Below you will find 7 chromium-doped crystals with their change in volume per atom and distance to the site's neighbours, all of them computed with MEAM in LAMMPS.

| crystal | crystal structure | defect | change in volume (%) | mean distance to neighbours (Å) |
|---|---|---|---|---|
| MnNi3 | Cu3Au type | Cr-doped, cell of 32 atoms | −0.2 | 2.514 |
| MnFeCoNi5 | P4/mmm | Cr-doped, cell of 32 atoms | −0.2 | 2.511 |
| FeCo | CsCl type | Cr-doped, cell of 32 atoms | −0.3 | 2.442 |
| Ni | fcc | Cr-doped, cell of 27 atoms | 0.3 | 2.498 |
| FeNi3 | Cu3Au type | Cr-doped, cell of 32 atoms | −0.1 | 2.500 |
| Co | fcc | Cr-doped, cell of 27 atoms | 0.1 | 2.505 |
| Mn2Fe2CoNi11 | Pmmm | Cr-doped, cell of 32 atoms | −0.1 | 2.509 |

The distance to the site's neighbours ranges from 2.442 Å for Cr-doped FeCo to 2.514 Å for Cr-doped MnNi3. Knowing the change in volume per atom of one of these crystals doesn't tell you much about its distance to the site's neighbours.